We ran LDA calculations in the unnamed plane-wave code for 9 crystals of space group R-3 that contain oxygen. The table gives the resulting transverse speed of sound, density and lattice parameter a for each of them.

```
crystal,transverse speed of sound (km/s),density (g/cm³),a (Å)
TeSO6,5.1,5.7,4.597
MgSiO3,5.9,3.9,4.701
MgGeO3,4.6,5.1,4.912
ScAlO3,5.1,4.1,4.987
MgTiO3,4.8,4.0,5.000
ScGaO3,4.1,5.3,5.108
MgSnO3,3.8,5.8,5.227
ScInO3,3.6,5.9,5.361
YScO3,3.9,4.8,5.470
```

Crystals with a higher transverse speed of sound mostly have a smaller lattice parameter a. This does not hold for MgSiO3 and TeSO6. The transverse speed of sound of MgSiO3 is higher (5.9 km/s against 5.1 km/s), but its lattice parameter a of 4.701 Å is larger than the 4.597 Å of TeSO6. The transverse speed of sound is highest for MgSiO3 (5.9 km/s) and lowest for ScInO3 (3.6 km/s).